Crystals of space group P2_1/c that contain antimony: computed lattice parameter b, density and mean nearest-neighbour distance

Listed here are the lattice parameter b, density and mean nearest-neighbour distance of 9 crystals of space group P2_1/c that contain antimony. All values were obtained from PET-OMAD-S calculations run in UPET 0.3.1.

| crystal | b (Å) | density (g/cm³) | mean nearest-neighbour distance (Å) |
|---|---|---|---|
| Sb2O5 | 4.88 | 6.6 | 1.96 |
| FeSbS | 5.84 | 7.3 | 2.29 |
| AgSb2 | 5.88 | 6.8 | 2.72 |
| RuSbS | 6.11 | 7.8 | 2.40 |
| OsSbS | 6.12 | 10.4 | 2.42 |
| OsSbSe | 6.30 | 10.9 | 2.50 |
| NaSb | 6.34 | 4.1 | 3.04 |
| KSb | 6.94 | 3.6 | 3.18 |
| CsSb | 7.32 | 4.7 | 3.30 |

On the whole, mean nearest-neighbour distance increases along with lattice parameter b: where the lattice parameter b is larger, the mean nearest-neighbour distance is usually larger too. A counterexample is given by OsSbS and AgSb2. Although OsSbS has the larger lattice parameter b (6.12 Å against 5.88 Å), a smaller mean nearest-neighbour distance is obtained for it (2.42 Å against 2.72 Å). The smallest lattice parameter b is obtained for Sb2O5 (4.88 Å) and the largest lattice parameter b for CsSb (7.32 Å). Although the lattice parameter b is nearly equal for OsSbSe (6.30 Å) and NaSb (6.34 Å), their mean nearest-neighbour distance differs clearly: 2.50 Å against 3.04 Å.